### On the band gaps of crystals of space group R-3c

For 12 crystals of space group R-3c, the table gives the band gaps as calculated with mBJ in VASP. Before these calculations, the structures were relaxed with PBE. Unlike the other columns, the mean atomic mass is taken from the formula, not from the calculations.

```
crystal	band gap (eV)	mean atomic mass (u)
Tl2O3	0.00	91.35
AlInSe3	0.44	75.74
In2O3	2.88	55.53
Bi2O3	3.13	93.19
NaSr3BiO6	3.22	53.71
Cs4PbI6	4.14	136.39
LiTaO3	4.51	47.18
Ga2O3	4.51	37.49
LiNO3	4.99	13.79
Y2O3	6.09	45.16
LuAlO3	7.03	49.99
Al2O3	7.57	20.39
```

The band gap ranges from 0.00 eV for Tl2O3 to 7.57 eV for Al2O3. A larger band gap is, for the most part, accompanied by a lower mean atomic mass. Compare Cs4PbI6 and AlInSe3: the first has the larger band gap, 4.14 eV against 0.44 eV, but its mean atomic mass is higher, 136.39 u against 75.74 u.